Calculations with PET-MAD-S 1.6, run in UPET, provide the elastic constant C44 and Young's modulus of the 10 crystals of space group Im-3m below. The mean atomic mass does not come from the calculations. It follows from the formula.

```
crystal   mean atomic mass (u)  C44 (GPa)  Young's modulus (GPa)
Li7Mg                        9         12                     14
Li3Mg5                      18         34                     42
LiMg7                       22         42                     46
Cs3RbF4                     70          3                     28
Cs4ZnCl6                    74         12                     24
Cs3RbCl4                    78         10                     30
TiV3Rh12                    90        173                    341
ZrV3Rh12                    92        165                    333
Cs3RbBr4                   100          8                     24
Lu3ScAg4                   125         43                     88
```

TiV3Rh12 shows the highest Young's modulus in the table, at 341 GPa, while Li7Mg shows the lowest Young's modulus, at 14 GPa. In most pairs of crystals, the one with the higher Young's modulus also has the higher elastic constant C44. One exception involves Cs3RbF4 and Li7Mg. The Young's modulus of Cs3RbF4 (28 GPa) exceeds that of Li7Mg (14 GPa), while its elastic constant C44 (3 GPa) is lower than that of Li7Mg (12 GPa). The mean Young's modulus is 26 GPa for the 4 crystals that contain caesium and 144 GPa for all other entries. In the series Cs3RbF4 28 GPa, Cs3RbCl4 30 GPa, Cs3RbBr4 24 GPa, one element moves down its group of the periodic table, but the Young's modulus does not change in one direction throughout.